**Young's modulus, minimum optical phonon frequency and density for crystals of space group P2_1/c**

Calculated Young's modulus, minimum optical phonon frequency and density for 16 crystals of space group P2_1/c are given in the table. The calculations used SevenNet-0 as implemented in SevenNet 0.13.0. The mean atomic mass follows from the formula alone and was not calculated.

```
crystal     mean atomic mass (u)  Young's modulus (GPa)  min. optical phonon at Γ (cm⁻¹)  density (g/cm³)
HfZn2SiO6                   43.3                  251.4                            50.80             7.20
La2ScInO6                   53.4                  156.3                            72.81             6.32
Na2CuSi2O6                  23.8                   52.0                            67.16             2.93
NbAlO4                      30.6                  262.2                          −199.04             5.31
MgPdTe4                    106.9                   21.6                            22.04             6.56
BiSbO4                      65.8                   83.8                            38.72             7.14
HfTaO4                      70.6                  160.0                           −32.83             9.42
Rb2SrCaBr6                  77.8                   17.5                            18.40             3.38
SrLa2SnO6                   58.0                  103.7                            57.41             6.00
Rb2SrSnBr6                  85.7                   16.0                           −52.74             3.61
TaNbO4                      56.3                  181.1                           −96.31             7.69
TaRuO4                      57.7                  213.7                           −55.89             9.10
Al9Ru2                      40.5                   36.0                            30.23             4.10
Na2CuGe2O6                  31.9                   44.9                            35.82             3.56
TiNbO4                      34.1                  218.3                          −124.65             5.39
ScTaO4                      48.3                  179.9                            70.14             6.67
```

The highest minimum optical phonon frequency in the table belongs to La2ScInO6 (72.81 cm⁻¹), and the lowest to NbAlO4 (−199.04 cm⁻¹). I see no clear relation between the minimum optical phonon frequency and the Young's modulus in this table. Of the crystals listed, 3 contain niobium. Their mean minimum optical phonon frequency is −140.00 cm⁻¹, while the others have a mean of 24.77 cm⁻¹.

The negative frequencies in this table are imaginary frequencies written in the usual way, and they show that the structure is unstable in this particular form. Calculations of this kind do not establish whether all of these crystals can actually be made, and some of them exist only on paper.